The table below lists the minimum direct gap and electron affinity of 13 films that contain hafnium. All values were calculated with PBE0@PBE in GPAW. The crystal structures used here were relaxed beforehand with a different method, PBEsol.

| crystal | crystal structure | film | minimum direct gap (eV) | electron affinity (eV) |
|---|---|---|---|---|
| HfSO(001) | P2_13 | 8.4 Å | 4.2 | 2.1 |
| ZrHfO4(100) | Pmmn | 3.6 Å | 6.3 | 1.4 |
| BaHfS3(11-20) | P3m1 | 8.9 Å | 3.6 | 1.8 |
| Ba2HfO4(001) | I4/mmm | 6.7 Å | 4.7 | 0.6 |
| HfSnO4(010) | P2_1/m | 6.9 Å | 5.3 | 3.3 |
| HfSnS4(010) | Pc | 12.6 Å | 2.2 | 4.9 |
| BaHfTe3(100) | Pnma | 8.0 Å | 2.4 | 3.8 |
| Hf2Sn3O10(001) | – | 8 Å, Hf at the surface | 4.1 | 2.7 |
| Hf3SiO8(100) | Cmmm | 9.9 Å | 4.5 | 3.6 |
| HfMoO5(100) | Pmn2_1 | 9.6 Å | 4.1 | 4.6 |
| HfO2(100) | I4_1/amd | 4.0 Å | 7.0 | 2.0 |
| Zr4HfO10(101) | I4/m | 8.5 Å | 6.7 | 1.4 |
| HfSiO4(110) | F-43m | 8.7 Å | 3.3 | 4.3 |

There is a tendency in the table: where the electron affinity is larger, the minimum direct gap is usually smaller. It is a tendency, not a strict law, so some crystals may not follow it. HfSnO4(010) does not follow this pattern. Its electron affinity of 3.3 eV is larger than the 1.8 eV of BaHfS3(11-20), yet its minimum direct gap, 5.3 eV, is larger than that of BaHfS3(11-20) (3.6 eV). The electron affinity spans a range from 0.6 eV for Ba2HfO4(001) up to 4.9 eV for HfSnS4(010). These are the smallest and largest values in the table.